This table gives band gap, electron affinity and ionisation energy for 18 films with (100) faces. They were computed in GPAW at the HSE06@PBE level. Structures used here come from an earlier relaxation with PBEsol.

| crystal | crystal structure | film | band gap (eV) | electron affinity (eV) | ionisation energy (eV) |
|---|---|---|---|---|---|
| CsRbO2(100) | Imm2 | 10.5 Å | 2.40 | 0.893 | 3.30 |
| CsRbSe(100) | P4/nmm | 8.6 Å | 2.25 | 1.605 | 3.85 |
| Pb2SeS(100) | P4/nmm | 8.6 Å | 1.57 | 3.315 | 4.88 |
| IrSbTe(100) | Pca2_1 | 12.8 Å | 0.62 | 4.522 | 5.14 |
| Rb2S3(100) | Cmc2_1 | 3.7 Å | 2.65 | 2.590 | 5.24 |
| Te8S(100) | C2 | 3.7 Å | 1.65 | 3.672 | 5.32 |
| Ga2InAs2P(100) | Imm2 | 8.1 Å | 1.69 | 3.678 | 5.37 |
| SrZnNF(100) | P4/nmm | 7.3 Å | 2.10 | 3.314 | 5.42 |
| Al2Ga2In2As3P3(100) | – | 8 Å, P at the surface | 1.73 | 3.865 | 5.60 |
| Ga2InP3(100) | I-4m2 | 3.9 Å | 2.35 | 3.386 | 5.74 |
| Al3In2P5(100) | Imm2 | 6.0 Å | 1.12 | 4.745 | 5.87 |
| Al4GaP5(100) | I-4 | 8.6 Å | 1.29 | 4.666 | 5.95 |
| LiInO2(100) | I4_1/amd | 10.8 Å | 3.25 | 3.350 | 6.60 |
| CsCNO(100) | Pnma | 7.8 Å | 5.65 | 1.025 | 6.67 |
| YAlO3(100) | Pnma | 5.3 Å | 4.85 | 2.168 | 7.02 |
| Al3InO6(100) | – | 12 Å, In at the surface | 4.76 | 2.949 | 7.71 |
| ZnCl2(100) | Pna2_1 | 6.4 Å | 5.94 | 2.589 | 8.53 |
| SiO2(100) | P4_12_12 | 7.6 Å | 7.57 | 1.823 | 9.39 |

At 7.57 eV, the band gap of SiO2(100) is the largest in the table. The smallest is that of IrSbTe(100), at 0.62 eV. A larger electron affinity is, as a rule, accompanied by a smaller band gap. Al3InO6(100) and CsRbSe(100) go against this tendency. The electron affinity of Al3InO6(100) is larger (2.949 eV against 1.605 eV), yet its band gap is larger: 4.76 eV against 2.25 eV. Of the crystals, 6 contain oxygen. Their mean band gap is 4.75 eV, compared with 2.08 eV for the remainder. Although their electron affinities are close (2.590 eV for Rb2S3(100), 2.589 eV for ZnCl2(100)), the band gap of Rb2S3(100) is 2.65 eV and that of ZnCl2(100) is 5.94 eV.